### Sheets that contain sulfur: energy above the bulk and minimum direct gap

The table below lists the energy above the bulk and minimum direct gap of 10 sheets that contain sulfur, which we calculate with rev-vdW-DF2 in Quantum ESPRESSO 7.5.

| crystal | form | energy above the bulk (J/m²) | minimum direct gap (eV) |
|---|---|---|---|
| Bi3SbTe4S2 | single layer | 0.3 | 1.23 |
| Ge4Se3S | single layer | 0.5 | 1.28 |
| SnBiSbS4 | single layer | 0.3 | 0.94 |
| PtS2 | 4 layers | 0.4 | 0.95 |
| In6TeSe2S3 | 2 layers | 0.3 | 1.02 |
| CoSbS3 | 2 layers | 0.4 | 0.21 |
| ZnSnS2 | 2 layers | 0.3 | 1.50 |
| PtSn2S6 | 2 layers | 0.3 | 1.62 |
| Ga2SeS | 2 layers | 0.3 | 1.67 |
| Mo2Se3S | single layer | 0.4 | 1.54 |

The minimum direct gap ranges from 0.21 eV for CoSbS3 to 1.67 eV for Ga2SeS. In this table, the energy above the bulk does not follow the minimum direct gap in any clear way. Splitting the table, we find a mean minimum direct gap of 0.79 eV for the 3 crystals that contain antimony and of 1.37 eV for the rest.